Here we look at 8 crystals of space group P-43m that contain carbon. For each one, the transverse speed of sound, elastic constant C44 and density were computed with MACE-MPA-0, using MACE, and the results are collected in the table.

| crystal | transverse speed of sound (km/s) | C44 (GPa) | density (g/cm³) |
|---|---|---|---|
| Si7C | 3.959 | 55.04 | 2.498 |
| Si3SnC4 | 5.121 | 151.50 | 4.428 |
| Ge7C | 2.313 | 37.50 | 5.424 |
| SnC7 | 4.724 | 167.18 | 5.476 |
| Ge5C3 | 3.252 | 76.45 | 5.678 |
| GeSn4C3 | 2.462 | 51.32 | 6.312 |
| Sn5C3 | 2.208 | 42.47 | 6.419 |
| GePb4C3 | 1.712 | 37.45 | 8.800 |

Scanning the density column, you will find the largest value for GePb4C3, at 8.800 g/cm³, and the smallest for Si7C, at 2.498 g/cm³. There is a tendency here, though not a strict law. A higher transverse speed of sound generally goes with a lower density. Not every pair follows this rule. Ge5C3 has a higher transverse speed of sound than Ge7C (3.252 km/s against 2.313 km/s), yet its density is higher: 5.678 g/cm³ against 5.424 g/cm³.